Band gaps of crystals of three elements

The table lists the band gaps of 8 crystals of three elements, calculated with PBEsol in ABINIT 10.8.3. A relaxation with rev-vdW-DF2 provides the crystal structures used here. The formula alone fixes the mean atomic mass, so it is not a calculated result.

```
crystal  structure  mean atomic mass (u)  band gap (eV)
MgGeO2        P4mm                 32.23            1.5
ZnGeO2        P4mm                 42.50            1.5
GaSBr         Pmmn                 60.56            1.4
GePbO2        P4mm                 77.96            0.9
PtSbS3        C2/m                 82.60            0.0
MoTeSe       P-6m2                100.84            0.3
TiMoTe4      P-6m2                109.04            0.0
TaWSe4       P-6m2                113.45            0.0
```

Averaged over the 3 crystals that contain germanium, the band gap is 1.3 eV. The remaining crystals average 0.3 eV. The mean atomic mass and the band gap largely move in opposite directions. MoTeSe and PtSbS3 go against this tendency: MoTeSe has the higher mean atomic mass (100.84 u against 82.60 u), yet its band gap is larger (0.3 eV against 0.0 eV).